With r2SCAN in VASP 6.6.1, the densities of states near the Fermi level were calculated for 16 crystals that contain titanium. The table collects the results. The geometries come from an earlier relaxation with PBE. Mean atomic masses are derived from the formulas and do not come from the calculations.

| crystal | structure | DOS within 0.2 eV of the Fermi level (states/eV per atom) | mean atomic mass (u) |
|---|---|---|---|
| HfTiSi2 | P2_1/m | 0.25 | 70.63 |
| ZrTi3Si4 | Pm | 0.28 | 43.40 |
| TiWO4 | I-4m2 | 0.32 | 49.28 |
| Hf2TiN3 | Immm | 0.38 | 74.48 |
| TiNb4C2N3 | R-3m | 0.38 | 48.55 |
| ZrHf2Ti2N5 | Cm | 0.39 | 61.40 |
| Hf2TiSi4Ge | Pm | 0.41 | 73.73 |
| Ti4MoCN4 | Imm2 | 0.45 | 35.55 |
| TiAl | I4_1/amd | 0.49 | 37.42 |
| Ti2MnRu | P4/mmm | 0.50 | 62.94 |
| Ti4Si3Ge | P2/m | 0.50 | 43.54 |
| TiAl2Cu | R3m | 0.55 | 41.34 |
| Ti2Cd | I4/mmm | 0.57 | 69.38 |
| Ti6GaBSb | P-6 | 0.61 | 54.39 |
| Ti2NiPt3Si2 | Pm | 0.62 | 99.48 |
| TiPtSi | F222 | 0.80 | 90.34 |

In this table, density of states near the Fermi level and mean atomic mass show no clear relation. The highest density of states near the Fermi level in the table belongs to TiPtSi, at 0.80 states/eV per atom, and the lowest to HfTiSi2, at 0.25 states/eV per atom. The 4 crystals that contain hafnium have a mean density of states near the Fermi level of 0.36 states/eV per atom. For the others, the mean is 0.51 states/eV per atom. A close match in density of states near the Fermi level does not mean a close match in mean atomic mass. Ti6GaBSb has 0.61 states/eV per atom and Ti2NiPt3Si2 0.62 states/eV per atom, yet the mean atomic mass is 54.39 u for the one and 99.48 u for the other.